We calculated the effective hole mass and band gap of 9 crystals that contain scandium using PBE as implemented in SIESTA 5.4.2. The table below collects the values.

\begin{tabular}{lrrr}
\hline
crystal & structure & hole mass (mₑ) & band gap (eV) \\
\hline
ScAlInBiO6 & R3 & 2.4 & 3.03 \\
KSc2TaO6 & P4mm & 1.8 & 1.86 \\
Sc2ZrHfO7 & Cmc2\_1 & 1.5 & 2.93 \\
K2ScAuCl6 & Fm-3m & 0.8 & 2.12 \\
La2ScAlO6 & P4/mmm & 0.8 & 2.94 \\
Sc2GaIn2N5 & Cm & 0.5 & 1.37 \\
YSc5InN7 & Cm & 0.5 & 0.45 \\
YSc3InN5 & R3m & 0.4 & 0.51 \\
YScInN3 & I4mm & 0.4 & 0.64 \\
\hline
\end{tabular}

No crystal in the table exceeded the band gap of ScAlInBiO6, which came to 3.03 eV, and none fell below the 0.45 eV of YSc5InN7. The band gap and the effective hole mass tended to go up together in this table. One exception was La2ScAlO6 compared with KSc2TaO6. Its band gap was larger, at 2.94 eV versus 1.86 eV, but its effective hole mass, at 0.8 mₑ, was smaller than the 1.8 mₑ of KSc2TaO6.